Listed are 12 crystals that contain phosphorus with their Poisson's ratio, transverse speed of sound and minimum optical phonon frequency, all computed at the MACE-MPA-0 level in MACE.

```
crystal        structure  Poisson's ratio  transverse speed of sound (km/s)  min. optical phonon at Γ (cm⁻¹)
ZrP2S6              Fdd2           0.3037                              1.23                               26
Ba4BiPO             I4mm           0.2950                              1.73                               32
In6As4PN              Pm           0.3283                              2.08                               40
Al12BiSb4AsP6         Cm           0.3194                              2.82                               64
ZrHf3PC3            Pmmm           0.2256                              3.63                               73
AlGa4InP6             R3           0.2855                              3.24                               77
CsV2P2            I4/mmm           0.2608                              2.44                               88
AlGaPN                Pm           0.2787                              3.70                              106
Al3AsP2            I-4m2           0.3042                              3.87                              116
Ni4P3S5               R3           0.2590                              3.60                              131
InB3P4             P-43m           0.3301                              3.36                              133
LaB5P               P4mm           0.3265                              3.91                              154
```

The minimum optical phonon frequency ranges from 26 cm⁻¹ for ZrP2S6 to 154 cm⁻¹ for LaB5P. As a rule, the minimum optical phonon frequency is higher where the transverse speed of sound is higher. AlGaPN is an exception: its transverse speed of sound is higher than that of InB3P4 (3.70 km/s against 3.36 km/s), yet its minimum optical phonon frequency is lower (106 cm⁻¹ against 133 cm⁻¹). The same reversal holds for ZrHf3PC3 relative to CsV2P2: a higher transverse speed of sound (3.63 km/s against 2.44 km/s) together with a lower minimum optical phonon frequency (73 cm⁻¹ against 88 cm⁻¹). These calculations say nothing about whether every crystal listed can be made. Some of them exist only on paper.